**Elastic constant C12, elastic constant C11 and maximum zone-centre phonon frequency without LO shift of crystals that contain indium**

Take 10 crystals that contain indium. Their elastic constant C12, elastic constant C11 and maximum zone-centre phonon frequency without LO shift were worked out with LDA in CP2K 2026.2, and that is what the table shows. Keep in mind that the mean atomic mass is fixed by the formula and isn't calculated.

| crystal | mean atomic mass (u) | C12 (GPa) | C11 (GPa) | max. phonon at Γ, no LO shift (cm⁻¹) |
|---|---|---|---|---|
| InBiSb2Te6 (R3m) | 133.29 | 30.2 | 74.0 | 164.29 |
| InSbTe2Se (R3m) | 114.15 | 35.4 | 83.9 | 177.19 |
| InTlSe3 (R3m) | 111.22 | 42.3 | 100.3 | 172.87 |
| GaIn2Sb3 (I-4m2) | 110.77 | 23.4 | 85.4 | 206.39 |
| InNiSb (half-Heusler) | 98.42 | 73.3 | 167.9 | 163.33 |
| In3Br2Cl (P-6m2) | 89.95 | 18.8 | 19.6 | 154.23 |
| GaInSe3 (R32) | 84.29 | 68.8 | 113.0 | 221.12 |
| AlIn2As3 (P3m1) | 80.23 | 42.3 | 112.4 | 356.38 |
| AlInAs2 (P-4m2) | 72.91 | 29.7 | 120.6 | 353.26 |
| Ga2InSbN4 (P-42m) | 54.01 | 116.5 | 187.3 | 578.08 |

The elastic constant C12 and the elastic constant C11 go the same way on the whole, in that the higher the one, the higher the other, as a rule rather than without fail. An exception is InTlSe3: its elastic constant C12 is higher than that of AlInAs2 (42.3 GPa against 29.7 GPa), yet its elastic constant C11 is lower (100.3 GPa against 120.6 GPa).